**Computed minimum optical phonon frequency, shear modulus and mean nearest-neighbour distance of selected crystals of space group Cmc2_1**

For this report I calculated the minimum optical phonon frequency, shear modulus and mean nearest-neighbour distance of 8 crystals of space group Cmc2_1, using MACE-MPA-0+D3(BJ) in MACE, and the results are gathered in the table below.

```
crystal    min. optical phonon at Γ (cm⁻¹)  shear modulus (GPa)  mean nearest-neighbour distance (Å)
Ti2N2O                                 121                 23.4                                1.863
GeSb2O5                                 47                 27.9                                1.896
MgZnCdO3                                51                 29.0                                2.014
Li2GeS3                                 68                 15.7                                2.260
Na2GeS3                                 61                 11.5                                2.388
Zn3Te2S                                 45                 20.9                                2.440
Mg2CdSeS2                               45                 15.1                                2.479
Zn2CdTe3                                33                 17.1                                2.681
```

Looking at the mean nearest-neighbour distance, the two ends of the range are Zn2CdTe3 at 2.681 Å and Ti2N2O at 1.863 Å. Broadly speaking, the minimum optical phonon frequency falls as the mean nearest-neighbour distance rises, though there are some exceptions. One exception concerns Li2GeS3 and GeSb2O5. The mean nearest-neighbour distance is larger for Li2GeS3 (2.260 Å) than for GeSb2O5 (1.896 Å), while the minimum optical phonon frequency of Li2GeS3, at 68 cm⁻¹, is higher than that of GeSb2O5, at 47 cm⁻¹.